**Single layers: band gap and mean nearest-neighbour distance**

We list below the band gap and mean nearest-neighbour distance of 8 single layers. None of these numbers is measured: all come from rSCAN calculations run in VASP.

| crystal | band gap (eV) | mean nearest-neighbour distance (Å) |
|---|---|---|
| BiSbS3 | 1.1 | 2.7378 |
| TaInPCl | 0.0 | 2.5153 |
| BiSbSe3 | 0.9 | 2.8637 |
| AlB3N4 | 4.6 | 1.4916 |
| Cd2AsBr | 0.2 | 2.6376 |
| SnPbBr4 | 2.5 | 3.0094 |
| Cd2AsI | 0.6 | 2.6790 |
| BN | 5.2 | 1.4415 |

The mean nearest-neighbour distance ranges from 1.4415 Å for BN up to 3.0094 Å for SnPbBr4. We find no clear connection between the band gap and the mean nearest-neighbour distance of these crystals.